### Distance to the site's neighbours, density of states near the Fermi level and change in volume per atom computed for point defects in crystals that contain titanium

The distance to the site's neighbours, density of states near the Fermi level and change in volume per atom of 7 point defects in crystals that contain titanium are given in the table. All of them were obtained from calculations with r2SCAN in the unnamed plane-wave code.

```
crystal    crystal structure                      defect  mean distance to neighbours (Å)  DOS within 0.4 eV of the Fermi level (states/eV per atom)  change in volume (%)
TiCr2            cubic Laves  Nb-doped, cell of 24 atoms                           2.8743                                                      0.576                 0.504
Ti2AlN              P6_3/mmc                    12.5% Si                           2.8682                                                      0.418                -0.901
TiB2                  P6/mmm   V-doped, cell of 24 atoms                           2.3535                                                      0.181                -1.191
Hf2Ti3CN4               R-3m                       25% B                           2.2896                                                      0.344                 3.774
Ti2O               CdI2 type   S-doped, cell of 27 atoms                           2.2724                                                      0.396                 3.791
HfTi2CN2                Imm2  Fe-doped, cell of 30 atoms                           2.2351                                                      0.323                 0.110
ZrTiH2                  Pmmm  Mn-doped, cell of 32 atoms                           1.8886                                                      0.460                 0.222
```

Of the crystals in the table, Nb-doped TiCr2 has the largest distance to the site's neighbours (2.8743 Å) and Mn-doped ZrTiH2 the smallest distance to the site's neighbours (1.8886 Å). If you sort the crystals by density of states near the Fermi level, the distance to the site's neighbours jumps around without any clear trend.